**The band gaps of crystals of three elements**

This table gives calculated band gaps for 8 crystals of three elements. The method is HSE06@PBE, and the program is GPAW. The geometries are those obtained by relaxing each crystal with r2SCAN+D3(BJ). No calculation enters the mean atomic mass, which is fixed by the formula of each crystal.

| crystal | structure | band gap (eV) | mean atomic mass (u) |
|---|---|---|---|
| Sb4Te3Se3 | Cm | 0.224 | 110.7 |
| GeSn3Se8 | P2/m | 0.845 | 88.4 |
| ZrHf4Se10 | C2/m | 1.223 | 106.3 |
| Al3PN2 | Amm2 | 1.520 | 23.3 |
| In4SeS3 | P1 | 1.799 | 79.3 |
| Sn2SeS3 | P-1 | 1.811 | 68.8 |
| Ag2TeO3 | Pma2 | 2.423 | 65.2 |
| AsPO4 | Pnma | 6.487 | 28.3 |

The band gap and the mean atomic mass tend to move in opposite directions: a larger band gap usually comes with a lower mean atomic mass. Compare Sn2SeS3 with Al3PN2: a larger band gap for Sn2SeS3 (1.811 eV against 1.520 eV) comes with a higher mean atomic mass (68.8 u against 23.3 u). The 5 crystals that contain selenium have a mean band gap of 1.180 eV, the others one of 3.477 eV. Of all entries, AsPO4 shows the largest band gap and Sb4Te3Se3 the smallest band gap.